Table of densities of states near the Fermi level for crystals of space group P-3m1 that contain carbon

The densities of states near the Fermi level shown for these 8 crystals of space group P-3m1 that contain carbon come from r2SCAN calculations run in GPAW 26.7.0. Relaxation of the crystal structures was done first, with PBE. The mean atomic mass is not a calculated result but follows from the formula.

| crystal | mean atomic mass (u) | DOS within 0.2 eV of the Fermi level (states/eV per atom) |
|---|---|---|
| Cr2CN | 32.50 | 0.637 |
| HfTa2C3 | 96.07 | 0.252 |
| TiTa2C3 | 74.30 | 0.309 |
| Si2C | 22.73 | 0.143 |
| HfTi2C3 | 51.71 | 0.128 |
| Ta2VC3 | 74.81 | 0.386 |
| TiNb2C3 | 44.95 | 0.324 |
| Sn2C | 83.14 | 0.532 |

The mean atomic mass and the density of states near the Fermi level vary here without a clear connection.